Crystals of space group R-3m that contain lead: calculated elastic constant C13, bulk modulus and density

For 9 crystals of space group R-3m that contain lead, the elastic constant C13, bulk modulus and density were calculated with SevenNet-l3i5, using SevenNet 0.13.0. The results are given in the table below.

| crystal | C13 (GPa) | bulk modulus (GPa) | density (g/cm³) |
|---|---|---|---|
| Fe3SnPb | 51.39 | 90 | 9.62 |
| Cs2Pb3Bi | 19.69 | 24 | 7.62 |
| CdPbSe2 | 45.96 | 58 | 7.44 |
| Rb2Pb3Bi | 19.69 | 25 | 7.26 |
| Li4Cd2SnPb | 20.97 | 31 | 6.13 |
| SrPbF4 | 48.94 | 66 | 5.91 |
| Li4In2SnPb | 22.89 | 30 | 5.86 |
| CaPbF4 | 53.53 | 69 | 5.61 |
| Li4Mg2SnPb | 20.49 | 35 | 4.35 |

On the whole, a higher elastic constant C13 goes together with a higher bulk modulus in this table. One exception concerns Li4In2SnPb and Li4Mg2SnPb. The elastic constant C13 is higher for Li4In2SnPb (22.89 GPa) than for Li4Mg2SnPb (20.49 GPa), while the bulk modulus of Li4In2SnPb, at 30 GPa, is lower than that of Li4Mg2SnPb, at 35 GPa. Among the crystals listed, 3 contain lithium. Their mean elastic constant C13 is 21.45 GPa, compared with 39.87 GPa for the rest.